Crystals that contain sulfur: effective electron mass, effective hole mass and band gap

The following values of effective electron mass, effective hole mass and band gap were obtained by calculation for 11 crystals that contain sulfur. All calculations used PBE+D4 as implemented in CP2K 2026.2. Structural relaxation had been carried out earlier with PBE, not with the method of these calculations.

```
crystal,structure,electron mass (mₑ),hole mass (mₑ),band gap (eV)
Li2CS3,C2/m,0.829,1.0,0.6
NaLiS2,P-6m2,0.486,1.6,1.1
NaS,P-62m,0.377,1.1,0.7
Al2CS,R3m,0.331,0.5,0.9
Ga4SeS5,P1,0.211,0.5,1.3
MgZn4S5,R3m,0.178,0.5,2.1
Ga4Se3S3,P1,0.174,0.4,1.1
Ga2Se2S,P1,0.161,0.4,1.0
Zn4CdS5,I-4m2,0.157,0.4,1.7
MgCd5Se3S3,P3m1,0.108,0.3,0.8
Cd5Te2S3,I-4m2,0.065,0.2,0.4
```

Of all entries, MgZn4S5 has the largest band gap (2.1 eV) and Cd5Te2S3 the smallest (0.4 eV). Within this set, the band gap gives no clear indication of the effective hole mass.